Films that contain tin: mean nearest-neighbour distance, surface energy and work function

Let's look at 9 films that contain tin. We use VASP with PBE to calculate their mean nearest-neighbour distance, surface energy and work function, and the table sums them up.

| crystal | crystal structure | film | mean nearest-neighbour distance (Å) | surface energy (J/m²) | work function (eV) |
|---|---|---|---|---|---|
| SnSiO4(100) | C2 | 5.0 Å | 1.7426 | 1.21 | 7.14 |
| HfSn3O8(010) | Cmmm | 3.4 Å | 2.0490 | 1.68 | 5.99 |
| Ni3Sn(0001) | P6_3/mmc | 4.3 Å | 2.5056 | 1.32 | 4.66 |
| CuSn(10-10) | NiAs type | 14.2 Å | 2.6062 | 0.74 | 4.24 |
| LiPt2Sn(10-10) | P6_3/mmc | 11.7 Å | 2.6740 | 1.13 | 4.57 |
| HfCdAu2Sn2(11-20) | R3m | 4.6 Å | 2.7713 | 0.85 | 4.24 |
| WSn2(0001) | P6_222 | 10.0 Å | 2.7852 | 0.86 | 4.20 |
| In2AuSn2(001) | C2/m | 19.1 Å | 2.9754 | 0.33 | 3.96 |
| SnTe(110) | rock salt | 11.3 Å | 3.0865 | 0.32 | 4.40 |

If we compare any two crystals, the one with the larger mean nearest-neighbour distance most often has the smaller work function. Compare SnTe(110) with WSn2(0001). With 3.0865 Å against 2.7852 Å, SnTe(110) has the larger mean nearest-neighbour distance, yet its work function of 4.40 eV comes out larger than the 4.20 eV we find for WSn2(0001). Of all these crystals, In2AuSn2(001) shows the smallest work function at 3.96 eV, while SnSiO4(100) reaches 7.14 eV, the largest work function here.